Survey of band gaps in crystals that contain nitrogen

For 12 crystals that contain nitrogen, the band gaps were calculated with LDA in FLEUR. The results follow. Relaxation of the structures was done separately, with r2SCAN+rVV10, before the present calculations. The column of mean atomic mass derives from composition alone.

```
crystal    structure  mean atomic mass (u)  band gap (eV)
GaBPN           P3m1                    31          0.000
Ga3B3AsN5       P3m1                    32          0.000
ZnGeN2         P-6m2                    42          0.000
InBN2           P3m1                    38          0.000
B2PN           P-6m2                    17          0.380
GaBN2           P3m1                    27          0.894
AlB2N3            Cm                    15          2.642
AlB2N3          Fmm2                    15          2.731
BN              Fmm2                    12          3.262
BN               R3m                    12          3.941
BN             P-6m2                    12          4.169
BN          wurtzite                    12          4.954
```

A larger band gap generally goes with a lower mean atomic mass. Compare GaBN2 and B2PN. The band gap is larger for GaBN2 (0.894 eV) than for B2PN (0.380 eV), while the mean atomic mass is higher for GaBN2 (27 u) than for B2PN (17 u). Dividing the table by whether the crystals contain gallium gives 3 crystals with a mean band gap of 0.298 eV and a remainder with a mean of 2.453 eV.